### Calculated volume per atom, formation energy and density of states near the Fermi level of crystals that contain niobium

For this exercise we computed the volume per atom, formation energy and density of states near the Fermi level of 8 crystals that contain niobium with HSE06, using the unnamed code, and collected the results in the following table.

| crystal | structure | volume per atom (Å³) | formation energy (eV/atom) | DOS within 0.2 eV of the Fermi level (states/eV per atom) |
|---|---|---|---|---|
| Nb2CuRu | Cmmm | 15.25 | −0.0995 | 0.53 |
| Hf5NbC3 | P31m | 16.09 | −0.6998 | 0.55 |
| HfTaNbC3 | Imm2 | 11.44 | −0.8526 | 0.24 |
| NbV2Si6 | C222 | 13.12 | −0.5387 | 0.34 |
| Ti5NbC3 | P31m | 13.16 | −0.7376 | 0.53 |
| ZrNb2VN4 | P3m1 | 10.25 | −1.2861 | 0.18 |
| NbAl5Rh4 | P4/mmm | 13.76 | −1.1632 | 0.23 |
| NbRuMo2 | P4/mmm | 15.41 | 0.0471 | 0.82 |

If you plot the density of states near the Fermi level against the formation energy, most points follow a rising trend, so a higher formation energy usually means a higher density of states near the Fermi level. You can see an exception in Nb2CuRu and Hf5NbC3: Nb2CuRu has the higher formation energy of the two, −0.0995 eV/atom compared with −0.6998 eV/atom, and still its density of states near the Fermi level (0.53 states/eV per atom) is lower than that of Hf5NbC3 (0.55 states/eV per atom). Of all the crystals here, NbRuMo2 has the highest density of states near the Fermi level (0.82 states/eV per atom), while ZrNb2VN4 has the lowest (0.18 states/eV per atom).